### Results for crystals of space group Pmmm: mean nearest-neighbour distance and density

Calculations with r2SCAN in GPAW were carried out for 12 crystals of space group Pmmm. The table gives the resulting mean nearest-neighbour distance and density. The column for mean atomic mass is computed from the formula of each crystal and is independent of the method used.

```json
[
  {"crystal": "Hf2TiNbSi4", "mean nearest-neighbour distance (Å)": 2.631, "density (g/cm³)": 7.752, "mean atomic mass (u)": 76.3},
  {"crystal": "Al5W3", "mean nearest-neighbour distance (Å)": 2.669, "density (g/cm³)": 9.442, "mean atomic mass (u)": 85.8},
  {"crystal": "Hf4AlGaPt2", "mean nearest-neighbour distance (Å)": 2.892, "density (g/cm³)": 13.755, "mean atomic mass (u)": 150.1},
  {"crystal": "Hf2AlPt", "mean nearest-neighbour distance (Å)": 2.892, "density (g/cm³)": 13.211, "mean atomic mass (u)": 144.8},
  {"crystal": "Hf2GaPt", "mean nearest-neighbour distance (Å)": 2.901, "density (g/cm³)": 14.310, "mean atomic mass (u)": 155.4},
  {"crystal": "Ta3NbW4", "mean nearest-neighbour distance (Å)": 2.778, "density (g/cm³)": 16.845, "mean atomic mass (u)": 171.4},
  {"crystal": "Ba2LaAu3O7", "mean nearest-neighbour distance (Å)": 2.240, "density (g/cm³)": 8.580, "mean atomic mass (u)": 85.9},
  {"crystal": "CsSnIBrCl", "mean nearest-neighbour distance (Å)": 3.134, "density (g/cm³)": 4.008, "mean atomic mass (u)": 98.8},
  {"crystal": "CsPbI2Br", "mean nearest-neighbour distance (Å)": 3.319, "density (g/cm³)": 4.866, "mean atomic mass (u)": 134.8},
  {"crystal": "AlCuIr", "mean nearest-neighbour distance (Å)": 2.446, "density (g/cm³)": 9.816, "mean atomic mass (u)": 94.2},
  {"crystal": "TaNb3C4", "mean nearest-neighbour distance (Å)": 2.226, "density (g/cm³)": 9.413, "mean atomic mass (u)": 63.5},
  {"crystal": "TaCuBr2F", "mean nearest-neighbour distance (Å)": 2.485, "density (g/cm³)": 6.194, "mean atomic mass (u)": 84.7}
]
```

At the two ends of the range in mean nearest-neighbour distance are TaNb3C4, with 2.226 Å, and CsPbI2Br, with 3.319 Å. As a rule, the crystals whose mean nearest-neighbour distance is larger are also those whose mean atomic mass is higher. The tendency is not without exceptions.

Not every pair follows the trend, however. CsSnIBrCl has a larger mean nearest-neighbour distance than Ta3NbW4, with 3.134 Å compared with 2.778 Å, but its mean atomic mass of 98.8 u is lower than the 171.4 u of Ta3NbW4. The comparison of Hf2TiNbSi4 with Ba2LaAu3O7 gives a further counterexample. Here Hf2TiNbSi4 has the larger mean nearest-neighbour distance (2.631 Å versus 2.240 Å), and its mean atomic mass, at 76.3 u, is nevertheless lower than the value of 85.9 u for Ba2LaAu3O7.